# Computed surface energy and mean nearest-neighbour distance for films with (111) faces

For 10 films with (111) faces, the table gives the surface energy and mean nearest-neighbour distance obtained from SevenNet-0 calculations in SevenNet.

| crystal | crystal structure | film | surface energy (J/m²) | mean nearest-neighbour distance (Å) |
|---|---|---|---|---|
| BaF2(111) | fluorite | 10.9 Å | 0.30 | 2.688 |
| Al3Cu(111) | Cu3Au type | 6.7 Å | 0.55 | 2.685 |
| NiSi2(111) | fluorite | 6.2 Å | 0.82 | 2.328 |
| CoSi2(111) | fluorite | 15.3 Å | 0.86 | 2.300 |
| FePd3(111) | Cu3Au type | 8.8 Å | 1.15 | 2.541 |
| Cu(111) | fcc | 12.6 Å | 1.30 | 2.554 |
| NiPt3(111) | Cu3Au type | 6.7 Å | 1.75 | 2.655 |
| Ir(111) | fcc | 11.1 Å | 2.07 | 2.685 |
| NiMo3(111) | Cu3Au type | 8.8 Å | 2.08 | 2.617 |
| TaCo3(111) | Cu3Au type | 6.2 Å | 2.11 | 2.522 |

Of all entries, TaCo3(111) shows the highest surface energy and BaF2(111) the lowest, with 2.11 J/m² and 0.30 J/m² respectively. For these crystals, knowing the surface energy says little about the mean nearest-neighbour distance.